Density and mean nearest-neighbour distance of crystals that contain indium

For 8 crystals that contain indium, the density and mean nearest-neighbour distance given below were calculated with SevenNet-l3i5, using SevenNet. The mean atomic mass given in the table derives from the formula alone.

```
crystal	mean atomic mass (u)	density (g/cm³)	mean nearest-neighbour distance (Å)
Sc3InO6 (R3)	34.57	4.67	2.09
YSc2In2N5 (Cm)	47.85	6.18	2.28
Y3AlInN5 (Imm2)	47.86	5.93	2.30
In3BrO4 (P4/mmm)	61.04	6.19	2.32
InAuSnO4 (Pmc2_1)	70.64	8.41	2.11
Al3In5Sb5P3 (Pm)	84.80	4.68	2.60
InTlS2 (I4/mcm)	95.83	5.87	2.73
InCuPd2 (Heusler)	97.80	10.31	2.74
```

The mean nearest-neighbour distance ranges from 2.09 Å for Sc3InO6 to 2.74 Å for InCuPd2. Where the mean nearest-neighbour distance is larger, the mean atomic mass is mostly higher too. Y3AlInN5 and InAuSnO4 are one exception. Y3AlInN5 has the larger mean nearest-neighbour distance of the two, 2.30 Å compared with 2.11 Å, while its mean atomic mass, 47.86 u, is lower than that of InAuSnO4, 70.64 u. Sc3InO6 and InAuSnO4 differ little in mean nearest-neighbour distance, 2.09 Å compared with 2.11 Å, but considerably in mean atomic mass, 34.57 u compared with 70.64 u.